For 11 films that contain cerium, the table gives the surface energy and work function as calculated with PBEsol in GPAW.

```
crystal        crystal structure   film  surface energy (J/m²)  work function (eV)
CeHfN2(110)               P4/mmm  7.1 Å                   1.02                1.87
Ce2BiO2(101)              I4/mmm  3.8 Å                   0.91                2.37
CeZnSbO(100)              P4/nmm  8.2 Å                   0.81                2.83
CeNiAs(11-20)           P6_3/mmc  4.0 Å                   1.51                3.64
CeBiS2O(100)              P4/nmm  4.0 Å                   0.46                3.82
CeAuSb2(100)              P4/nmm  4.4 Å                   0.95                4.09
CeNi2As2(100)             I4/mmm  8.0 Å                   1.44                4.16
CeRuPO(100)               P4/nmm  4.0 Å                   1.62                4.24
CePt2Si2(100)             P4/nmm  4.2 Å                   1.59                4.31
CeIr2P2(100)              P4/nmm  4.1 Å                   1.57                4.35
CeRu2Si2(100)             I4/mmm  4.2 Å                   2.19                4.47
```

On the whole, the crystals with the larger work function also have the higher surface energy. CeBiS2O(100) and CeHfN2(110) break the tendency. The work function is larger for CeBiS2O(100) (3.82 eV, against 1.87 eV), while the surface energy is lower for CeBiS2O(100) (0.46 J/m², against 1.02 J/m²). We find the largest work function for CeRu2Si2(100), at 4.47 eV, and the smallest work function for CeHfN2(110), at 1.87 eV.